Calculations with r2SCAN in the unnamed code gave maximum atomic spin moment, distance to the site's neighbours and change in volume per atom for 7 point defects in crystals that contain oxygen. The table collects the results.

| crystal | crystal structure | defect | max. spin moment of an atom (μB) | mean distance to neighbours (Å) | change in volume (%) |
|---|---|---|---|---|---|
| Li2O | antifluorite | 6.25% Cd | 0.099 | 2.25 | 12.6 |
| AlGaO3 | R32 | Ce-doped, cell of 40 atoms | 0.886 | 2.33 | 4.8 |
| YTaO4 | C2/c | Sr-doped, cell of 24 atoms | 0.130 | 2.50 | 3.2 |
| SnO2 | rutile | 3.12% P | 0.532 | 2.36 | 3.0 |
| ZrO2 | P4_2/nmc | Cd-doped, cell of 48 atoms | 0.235 | 2.19 | 0.8 |
| HfO2 | P4_2/nmc | 12.5% Fe | 3.333 | 1.85 | -1.2 |
| Gd2BiO2 | I4/mmm | 10% F | 6.914 | 2.39 | -1.2 |

The change in volume per atom and the maximum atomic spin moment tend to move in opposite directions in this table. One exception is Ce-doped AlGaO3. Its change in volume per atom of 4.8 % exceeds the 0.8 % of Cd-doped ZrO2. Its maximum atomic spin moment, 0.886 μB, is nevertheless larger than the 0.235 μB of Cd-doped ZrO2.